Calculations with PBE in the unnamed plane-wave code gave the volume per atom and density of 15 crystals that contain tungsten, which are listed here. The mean atomic mass is not a calculated result but follows from the formula.

| crystal | structure | mean atomic mass (u) | volume per atom (Å³) | density (g/cm³) |
|---|---|---|---|---|
| Ti3WN4 | Pm-3m | 48 | 9.72 | 8.2 |
| WSi3C2 | P6/mmm | 49 | 14.27 | 5.7 |
| WCl4F2 | P-1 | 52 | 32.23 | 2.7 |
| WSi2 | P6/mmm | 80 | 14.15 | 9.4 |
| Cr2W | cubic Laves | 96 | 13.13 | 12.1 |
| W2Ge3 | P4/mmm | 117 | 23.87 | 8.1 |
| W2O | P3m1 | 128 | 15.13 | 14.0 |
| W2S | R3m | 133 | 15.03 | 14.7 |
| NbW2 | P6/mmm | 154 | 17.19 | 14.8 |
| ZnW3 | Cu3Au type | 154 | 15.55 | 16.5 |
| RuW2 | P4/nmm | 156 | 15.66 | 16.6 |
| TaWI | P4/mmm | 164 | 25.77 | 10.6 |
| W3Bi | Cu3Au type | 190 | 18.10 | 17.4 |
| Ir4W | Fmm2 | 191 | 18.42 | 17.2 |
| WBi | WC type | 196 | 21.08 | 15.5 |

The highest density in the table belongs to W3Bi, at 17.4 g/cm³. The lowest density belongs to WCl4F2, at 2.7 g/cm³. Crystals with a higher mean atomic mass tend to have a higher density. TaWI and W2S run against this tendency: TaWI has the higher mean atomic mass (164 u against 133 u), yet its density is lower (10.6 g/cm³ against 14.7 g/cm³). The lower density of TaWI compared with W2S, despite its heavier atoms, follows from the larger volume per atom: 25.77 Å³ for TaWI and 15.03 Å³ for W2S.

The densities here are likely slightly low, as PBE usually overestimates volumes by a small amount.